For this exercise, the heat capacity at 300 K and formation energy of 9 crystals with the cubic Laves structure were calculated with PBEsol, using VASP, and collected in the table below.

| crystal | isobaric heat capacity at 300 K (J/(K·mol of atoms)) | formation energy (eV/atom) |
|---|---|---|
| ZrV2 | 25.5 | 0.04 |
| Cu2Au | 25.1 | 0.02 |
| NaZn2 | 25.5 | 0.01 |
| NaAg2 | 25.1 | −0.05 |
| Au2Bi | 26.0 | −0.07 |
| CaNi2 | 24.4 | −0.18 |
| SrRh2 | 25.5 | −0.20 |
| SrIr2 | 25.8 | −0.23 |
| ScNi2 | 24.0 | −0.53 |

Of all entries, ZrV2 had the highest formation energy (0.04 eV/atom) and ScNi2 the lowest formation energy (−0.53 eV/atom). Knowing the heat capacity at 300 K of a crystal in this set did not tell us much about its formation energy.